**Crystals that contain boron and their calculated mean nearest-neighbour distance and density**

What you see in the table are the mean nearest-neighbour distance and density of 11 crystals that contain boron, calculated with PBEsol using Quantum ESPRESSO. Unlike the other columns, the mean atomic mass is fixed by the formula alone.

| crystal | mean nearest-neighbour distance (Å) | mean atomic mass (u) | density (g/cm³) |
|---|---|---|---|
| LaRu3B2 (P6/mmm) | 2.3262 | 77.3 | 9.650 |
| AgBO2 (I-42d) | 1.7175 | 37.7 | 6.868 |
| Zr6SiSnB (P-62m) | 2.7102 | 78.3 | 6.769 |
| AlB5Sb6 (P3m1) | 2.2913 | 67.6 | 5.801 |
| GaBAsN (R3m) | 1.7930 | 42.4 | 5.528 |
| Al3GaInB3N8 (Pm) | 1.7149 | 25.6 | 4.605 |
| B2AsN (Pm) | 1.6817 | 27.6 | 4.532 |
| Al2BSbAs2 (Imm2) | 2.2493 | 56.1 | 4.384 |
| B12SbP (R3m) | 1.7902 | 20.2 | 3.546 |
| CsRbB2C14 (Imm2) | 1.6319 | 22.7 | 2.671 |
| BeAlB (half-Heusler) | 2.1398 | 15.6 | 2.576 |

The density spans from 2.576 g/cm³ for BeAlB up to 9.650 g/cm³ for LaRu3B2. The density and the mean atomic mass mostly go up together here. Where the density is higher, the mean atomic mass is usually higher too. Not every pair fits. For AgBO2 the density is 6.868 g/cm³ and for AlB5Sb6 it is 5.801 g/cm³, so AgBO2 is ahead there. Its mean atomic mass, however, is lower: 37.7 u for AgBO2, 67.6 u for AlB5Sb6. Here AlB5Sb6 has heavier atoms than AgBO2 and is still less dense. The explanation is the volume: each atom of AlB5Sb6 takes 19.4 Å³, each atom of AgBO2 only 9.1 Å³. Density is mean atomic mass divided by volume per atom, so nothing else is needed. There is a further exception when you compare Al3GaInB3N8 with Al2BSbAs2. The density of Al3GaInB3N8 is higher (4.605 g/cm³ versus 4.384 g/cm³). Its mean atomic mass is nevertheless lower, 25.6 u against 56.1 u for Al2BSbAs2. You might expect Al2BSbAs2 to be denser than Al3GaInB3N8, given its heavier atoms. But they take up more room, 21.2 Å³ per atom compared with 9.2 Å³, and since density is mean atomic mass over volume per atom, this decides it. For AgBO2 and Zr6SiSnB the density is almost equal, 6.868 g/cm³ versus 6.769 g/cm³. The mean atomic mass is not: 37.7 u versus 78.3 u.